# Crystals that contain lithium compared by maximum zone-centre phonon frequency without LO shift, minimum optical phonon frequency and density

Listed below are maximum zone-centre phonon frequency without LO shift, minimum optical phonon frequency and density of 8 crystals that contain lithium. Every value was calculated with SevenNet-l3i5 using SevenNet 0.13.0.

| crystal | max. phonon at Γ, no LO shift (cm⁻¹) | min. optical phonon at Γ (cm⁻¹) | density (g/cm³) |
|---|---|---|---|
| LiScRu2O6 (I-42m) | 753.8 | -245.83 | 5.244 |
| Li2Pd3SeO8 (R-3m) | 620.9 | -225.94 | 5.305 |
| Li5NbO5 (C2/m) | 696.9 | -40.54 | 3.095 |
| Li2Zn2GaSb (Pm) | 283.4 | 23.46 | 4.997 |
| Li2Al3AgO6 (C2/m) | 679.1 | 38.02 | 4.348 |
| NaLiBi2O6 (R3) | 592.1 | 83.20 | 6.411 |
| Li2CdGeO4 (C2/m) | 577.8 | 97.76 | 5.062 |
| Li2ScInO4 (I-4m2) | 535.7 | 106.40 | 4.518 |

Of the crystals in the table, NaLiBi2O6 has the highest density, 6.411 g/cm³, and Li5NbO5 the lowest density, 3.095 g/cm³. In this table the minimum optical phonon frequency and the density show no clear relation.

Imaginary phonon frequencies are written in the table as negative numbers. If any are present, the structure is not stable in the form shown.